Calculated mean nearest-neighbour distance, band gap and isotopically pure lattice thermal conductivity at 300 K for crystals that contain mercury

For 6 crystals that contain mercury we calculated the mean nearest-neighbour distance, band gap and isotopically pure lattice thermal conductivity at 300 K with r2SCAN in the unnamed plane-wave code, and the table collects those values. Keep in mind that the mean atomic mass comes from the formula, not from the calculations.

| crystal | structure | mean nearest-neighbour distance (Å) | band gap (eV) | mean atomic mass (u) | lattice thermal conductivity at 300 K, single isotopes (W/(m K)) |
|---|---|---|---|---|---|
| Cd3HgS4 | P3m1 | 2.55 | 0.953 | 83.26 | 3.1 |
| MgHg2S3 | Imm2 | 2.49 | 0.943 | 86.94 | 1.3 |
| Cd2HgTe3 | Imm2 | 2.84 | 0.575 | 134.70 | 1.5 |
| Cd2HgTe3 | P3m1 | 2.84 | 0.403 | 134.70 | 1.8 |
| TlAgHg2Te4 | I-42m | 2.81 | 0.000 | 152.98 | 1.0 |
| GaCuHg2Se4 | I-4 | 2.48 | 0.000 | 106.29 | 1.1 |

Now compare isotopically pure lattice thermal conductivity at 300 K with band gap: crystals with a higher isotopically pure lattice thermal conductivity at 300 K mostly have a larger band gap too. Against the trend, Cd2HgTe3 (P3m1) has a higher isotopically pure lattice thermal conductivity at 300 K than MgHg2S3, 1.8 W/(m K) against 1.3 W/(m K), and a band gap that is smaller, 0.403 eV against 0.943 eV.